Calculated values, r2SCAN in the unnamed plane-wave code: minimum direct gap and mean nearest-neighbour distance for 8 films with (100) faces, one row per crystal.

| crystal | crystal structure | film | minimum direct gap (eV) | mean nearest-neighbour distance (Å) |
|---|---|---|---|---|
| CO2(100) | P4_12_12 | 4.0 Å | 5.43 | 1.236 |
| AlGaO3(100) | C2/m | 11.9 Å | 4.13 | 1.802 |
| KNa2AsO4(100) | I-42m | 8.6 Å | 3.87 | 1.953 |
| TeO2(100) | P2_12_12_1 | 8.6 Å | 3.06 | 1.870 |
| GaInO3(100) | C2/m | 6.4 Å | 2.65 | 1.908 |
| Zn4BeTe2Se3(100) | Imm2 | 8.1 Å | 2.21 | 2.404 |
| LaZnPO(100) | P4/nmm | 12.0 Å | 1.42 | 2.352 |
| Cu2GeTeS2(100) | Imm2 | 3.9 Å | 0.67 | 2.246 |

On the whole the minimum direct gap falls as the mean nearest-neighbour distance rises, with some exceptions. Compare Zn4BeTe2Se3(100) and Cu2GeTeS2(100). The mean nearest-neighbour distance of Zn4BeTe2Se3(100) is larger (2.404 Å against 2.246 Å), and still its minimum direct gap is larger (2.21 eV against 0.67 eV). Taking only the 3 crystals that contain tellurium, I get a mean minimum direct gap of 1.98 eV. The others give 3.50 eV.